This table collects calculated maximum zone-centre phonon frequency without LO shift and c-axis phonon-limited hole mobility at 300 K for 9 crystals with the wurtzite structure. The calculations were carried out in Quantum ESPRESSO with PBEsol. Mobilities combine HSE06 bands (VASP) with GGA electron–phonon couplings (Quantum ESPRESSO).

| crystal | max. phonon at Γ, no LO shift (cm⁻¹) | c-axis phonon-limited hole mobility at 300 K (cm²/(V s)) |
|---|---|---|
| BP | 808 | 1639.1 |
| AlN | 718 | 155.2 |
| BeS | 611 | 128.3 |
| BeSe | 565 | 196.8 |
| BeTe | 508 | 525.1 |
| AlP | 434 | 78.1 |
| GaP | 368 | 171.0 |
| InP | 327 | 101.2 |
| CdTe | 145 | 68.7 |

In most cases a higher c-axis phonon-limited hole mobility at 300 K goes with a higher maximum zone-centre phonon frequency without LO shift. BeTe and AlN are a case where the tendency fails, since BeTe has the higher c-axis phonon-limited hole mobility at 300 K (525.1 cm²/(V s) compared with 155.2 cm²/(V s)) but a maximum zone-centre phonon frequency without LO shift that is lower (508 cm⁻¹ compared with 718 cm⁻¹).